Crystals of space group P-6m2: density and mean nearest-neighbour distance

Using LDA as implemented in CP2K, the density and mean nearest-neighbour distance of 12 crystals of space group P-6m2 were calculated. The results are shown below. The mean atomic mass is not a result of the calculations but follows directly from the formula. Densities from LDA are usually slightly too high, because the volumes it gives are slightly smaller than measured.

| crystal | mean atomic mass (u) | density (g/cm³) | mean nearest-neighbour distance (Å) |
|---|---|---|---|
| B3PN2 | 15.24 | 2.3 | 1.5975 |
| Zr2PbO3 | 72.94 | 8.7 | 2.3040 |
| SiSn | 73.40 | 4.7 | 2.4538 |
| ZrCo6Si3Ge3 | 57.46 | 8.0 | 2.3500 |
| ZnIn2SnO6 | 50.97 | 6.8 | 2.0214 |
| Ti2P4Se | 42.66 | 3.3 | 2.3384 |
| Y2GaInSe6 | 83.62 | 5.3 | 2.6266 |
| Na6SiSe | 30.62 | 2.0 | 2.8857 |
| MgSiN2 | 20.10 | 2.6 | 1.8498 |
| B4SbN3 | 25.88 | 3.5 | 1.7030 |
| Ni7Si4 | 47.56 | 7.3 | 2.2659 |
| Ti4AlGeC2 | 39.39 | 5.0 | 2.2507 |

Zr2PbO3 shows the highest density in the table (8.7 g/cm³), while the lowest belongs to Na6SiSe (2.0 g/cm³). As a rule, though with some exceptions, the crystals with the higher densities also have the higher mean atomic masses. Not every pair follows the pattern. For Ni7Si4 and SiSn, the densities are 7.3 g/cm³ and 4.7 g/cm³, so Ni7Si4 has the higher density, yet the mean atomic masses are 47.56 u and 73.40 u, and the mean atomic mass of Ni7Si4 is the lower one. Although its atoms are heavier, SiSn is the less dense of the two because they take up more room, 25.797 Å³ per atom against 10.823 Å³ for Ni7Si4. Density is the mean atomic mass divided by the volume per atom, so the larger volume accounts for the result. For the 3 crystals in the table that contain nitrogen, the mean density comes to 2.8 g/cm³. The remaining crystals have a mean of 5.7 g/cm³.